For 9 films that contain carbon, electron affinity, mean nearest-neighbour distance and band gap were calculated with GPAW at the PBEsol level, and the results are collected below.

| crystal | crystal structure | film | electron affinity (eV) | mean nearest-neighbour distance (Å) | band gap (eV) |
|---|---|---|---|---|---|
| CO2(0001) | – | 8 Å, O at the surface | 3.824 | 1.33 | 5.37 |
| NaC(110) | I4_1/acd | 4.8 Å | 0.831 | 1.87 | 3.81 |
| LiC(010) | Immm | 12.1 Å | 3.596 | 1.72 | 2.61 |
| SiGePbC(11-20) | P3m1 | 3.8 Å | 3.948 | 2.02 | 0.81 |
| Al2CS(11-20) | P3m1 | 5.2 Å | 3.790 | 2.00 | 0.79 |
| Si4Ge2SnC3(11-20) | P3m1 | 3.5 Å | 4.158 | 1.93 | 0.77 |
| Y4TeSeC2(11-20) | – | 7 Å, Te at the surface | 2.998 | 2.46 | 0.66 |
| MgPbSeC(11-20) | R3m | 3.9 Å | 4.552 | 2.22 | 0.61 |
| CdSiTeC(11-20) | P3m1 | 7.7 Å | 4.286 | 2.07 | 0.41 |

At 5.37 eV, the band gap of CO2(0001) is the largest in the set, while CdSiTeC(11-20) comes lowest with 0.41 eV. Looking across the table, band gap tends to fall as mean nearest-neighbour distance rises, although the trend is not strict. For SiGePbC(11-20) and Si4Ge2SnC3(11-20), things go the other way: SiGePbC(11-20) leads in mean nearest-neighbour distance with 2.02 Å against 1.93 Å, but its band gap is larger, at 0.81 eV compared with 0.77 eV. Of the crystals listed, 3 contain silicon. Their mean band gap is 0.66 eV, while the remaining ones average 2.31 eV.